**Table of crystals of three elements: densities of states near the Fermi level**

Calculated densities of states near the Fermi level are given for 8 crystals of three elements. The calculations were done with PBE in FLEUR. The mean atomic mass is fixed by the formula. It is not obtained from the calculations.

| crystal | structure | mean atomic mass (u) | DOS within 0.2 eV of the Fermi level (states/eV per atom) |
|---|---|---|---|
| NiPt3Si4 | Pm | 94.5 | 0.28 |
| In2Ag3Sn2 | C2/m | 113.0 | 0.35 |
| Al3Ni5Ge2 | P4/mmm | 52.0 | 0.43 |
| WMoN2 | P-3m1 | 77.0 | 0.45 |
| Hg2PbP2 | P-4m2 | 134.1 | 0.47 |
| TiNbN2 | I4_1/amd | 42.2 | 0.48 |
| NiHgPb4 | I422 | 181.3 | 0.51 |
| HfMo2Si2 | I4/mmm | 85.3 | 0.95 |

The density of states near the Fermi level and the mean atomic mass are not related in any clear way here. At the top of the range in density of states near the Fermi level stands HfMo2Si2, with 0.95 states/eV per atom. At the bottom stands NiPt3Si4, with 0.28 states/eV per atom.